### Lattice parameter a and band gap across crystals with the zinc-blende structure

Each of the 9 crystals with the zinc-blende structure below appears with its lattice parameter a and band gap. The values come from calculations with r2SCAN in VASP.

| crystal | a (Å) | band gap (eV) |
|---|---|---|
| HgTe | 6.576 | 0.00 |
| InSb | 6.560 | 0.02 |
| SbP | 6.303 | 0.00 |
| TiSi | 5.795 | 0.34 |
| BeTe | 5.666 | 2.37 |
| AlP | 5.472 | 1.93 |
| ZnS | 5.389 | 2.71 |
| AlNi | 5.314 | 0.00 |
| NiGe | 5.269 | 0.00 |

The band gap and the lattice parameter a show no clear relation in this table.